### Calculated Young's modulus and mean nearest-neighbour distance for crystals that contain aluminium

In this section we compare 10 crystals that contain aluminium. With SevenNet-l3i5 in SevenNet, we calculate their Young's modulus and mean nearest-neighbour distance, which the table lists.

```
crystal      structure  Young's modulus (GPa)  mean nearest-neighbour distance (Å)
AlCdBiTe           R3m                     29                                2.775
ZrAlIr4          F-43m                    157                                2.755
AlGaInSb3         P3m1                     40                                2.722
Zr3Al3PdIr2      P-62m                     74                                2.697
Al2Cu2Ag           R3m                     91                                2.626
YSc4AlN6            C2                    309                                2.198
AlCuSb4O12        P2/m                    136                                2.020
ScAlO3             R32                    247                                1.972
Mg2Al3GaO8        R-3m                    227                                1.949
AlInO3             R3c                    233                                1.948
```

- Crystals with a higher Young's modulus tend to have a smaller mean nearest-neighbour distance.
- Compared with Mg2Al3GaO8, YSc4AlN6 goes against the trend. It has a higher Young's modulus, 309 GPa instead of 227 GPa, and still its mean nearest-neighbour distance of 2.198 Å is larger than the 1.949 Å of Mg2Al3GaO8.
- The 4 crystals that contain oxygen have a mean Young's modulus of 211 GPa, while the others average 117 GPa.